Films that contain indium compared by ionisation energy and minimum direct gap

None of the numbers in this table were measured. They are the ionisation energy and minimum direct gap of 10 films that contain indium, computed with HSEsol in VASP. The crystal structures used here had been relaxed beforehand with a different method, PBE.

\begin{tabular}{lrrrr}
\hline
crystal & crystal structure & film & ionisation energy (eV) & minimum direct gap (eV) \\
\hline
GaInSbAs(100) & Pmm2 & 19.7 Å & 5.00 & 0.73 \\
InAs(110) & zinc blende & 17.5 Å & 5.28 & 0.85 \\
Al3InSb2P2(010) & Cm & 6.3 Å & 5.67 & 0.94 \\
InSb(110) & zinc blende & 11.7 Å & 4.98 & 1.02 \\
GaIn2As3(11-20) & P3m1 & 10.7 Å & 5.36 & 1.23 \\
ScInN2(11-20) & R-3m & 9.9 Å & 4.92 & 1.29 \\
Al2InP3(11-20) & P3m1 & 6.0 Å & 6.05 & 1.31 \\
GaIn2N3(100) & I-4m2 & 6.9 Å & 6.08 & 1.42 \\
InP(110) & zinc blende & 6.3 Å & 5.68 & 1.77 \\
In2O3(10-11) & R-3c & 9.2 Å & 7.82 & 2.15 \\
\hline
\end{tabular}

Crystals with a higher ionisation energy tend to have a larger minimum direct gap as well. The tendency does not hold everywhere. Compared with ScInN2(11-20), InAs(110) has a higher ionisation energy (5.28 eV against 4.92 eV) but a smaller minimum direct gap (0.85 eV against 1.29 eV). The largest minimum direct gap belongs to In2O3(10-11) (2.15 eV), while GaInSbAs(100) has the smallest (0.73 eV).